Formation energy, effective electron mass and mean nearest-neighbour distance of crystals of space group I-4m2

Values of formation energy, effective electron mass and mean nearest-neighbour distance for 10 crystals of space group I-4m2. They were calculated in VASP with LAK.

| crystal | formation energy (eV/atom) | electron mass (mₑ) | mean nearest-neighbour distance (Å) |
|---|---|---|---|
| Mg5SeS4 | -1.64 | 0.30 | 2.4669 |
| Si9Sn | 0.08 | 0.30 | 2.3998 |
| Si5Sn | 0.12 | 0.30 | 2.4241 |
| HfTiS4 | -1.54 | 0.32 | 2.4517 |
| HfSi2GeO8 | -2.76 | 0.42 | 1.6921 |
| HfSi2SnO8 | -2.98 | 0.45 | 1.7062 |
| Hf2SiGeO8 | -3.24 | 0.57 | 1.7589 |
| Hf2SiSnO8 | -3.10 | 0.57 | 1.8398 |
| ZrHf2SiO8 | -3.52 | 0.63 | 1.8447 |
| ThHfSi2O8 | -3.57 | 1.94 | 1.7401 |

Formation energy and effective electron mass tend to move in opposite directions. Where the formation energy is higher, the effective electron mass is mostly smaller. An example that breaks the trend is HfTiS4, whose formation energy of -1.54 eV/atom is higher than the -1.64 eV/atom of Mg5SeS4, but whose effective electron mass of 0.32 mₑ is larger than the 0.30 mₑ of Mg5SeS4. For formation energy, the top value is 0.12 eV/atom, for Si5Sn. The bottom value is -3.57 eV/atom, for ThHfSi2O8.